**Computed maximum atomic spin moment, volume per atom and density across crystals of space group P-3m1 that contain tellurium**

The table lists the maximum atomic spin moment, volume per atom and density of 19 crystals of space group P-3m1 that contain tellurium, calculated with PBE in VASP.

| crystal | max. spin moment of an atom (μB) | volume per atom (Å³) | density (g/cm³) |
|---|---|---|---|
| MgMnTe2 | 4.265 | 25.8 | 5.386 |
| MgMn2Te3 | 4.219 | 24.9 | 5.741 |
| MnCdTe2 | 4.207 | 26.8 | 6.539 |
| Mn2CdTe3 | 4.143 | 25.6 | 6.529 |
| Mn2ZnTe3 | 4.088 | 24.0 | 6.445 |
| CaMn3Te4 | 4.042 | 25.6 | 5.806 |
| Mn3ZnTe4 | 3.897 | 23.3 | 6.584 |
| MnCuTe2 | 3.844 | 22.1 | 7.019 |
| MnCrTe2 | 3.819 | 22.6 | 6.650 |
| Mn3CoTe4 | 3.750 | 21.5 | 7.099 |
| Mn3HgTe4 | 3.675 | 26.5 | 6.872 |
| MnFeTe2 | 3.642 | 19.9 | 7.647 |
| MnNiTe2 | 3.605 | 20.4 | 7.509 |
| TiCrTe2 | 3.495 | 22.4 | 6.584 |
| Cr5Te8 | 3.100 | 25.5 | 6.427 |
| Nd2TeS2 | 2.902 | 28.7 | 5.564 |
| VAuTe2 | 2.195 | 23.9 | 8.727 |
| Fe5CoTe6 | 1.927 | 18.5 | 8.265 |
| Ce2TeS2 | 0.949 | 28.8 | 5.450 |

Of all crystals listed, Ce2TeS2 has the largest volume per atom (28.8 Å³), while Fe5CoTe6 has the smallest volume per atom (18.5 Å³). On the whole, the volume per atom and the density move in opposite directions, with a larger volume per atom mostly matching a lower density.

The tendency does not hold for Mn3HgTe4 and Mn2ZnTe3. Although Mn3HgTe4 has a larger volume per atom, 26.5 Å³ compared with 24.0 Å³, its density of 6.872 g/cm³ is higher than the 6.445 g/cm³ of Mn2ZnTe3. Mn3HgTe4 has the larger volume per atom, yet it is the denser of the two. Its atoms are heavier on average, with a mean atomic mass of 109.5 u against 93.0 u for Mn2ZnTe3. Since density is the mean atomic mass divided by the volume per atom, this accounts for the difference. Mn2ZnTe3 and VAuTe2 have nearly the same volume per atom, 24.0 Å³ and 23.9 Å³, but their density differs clearly, 6.445 g/cm³ against 8.727 g/cm³.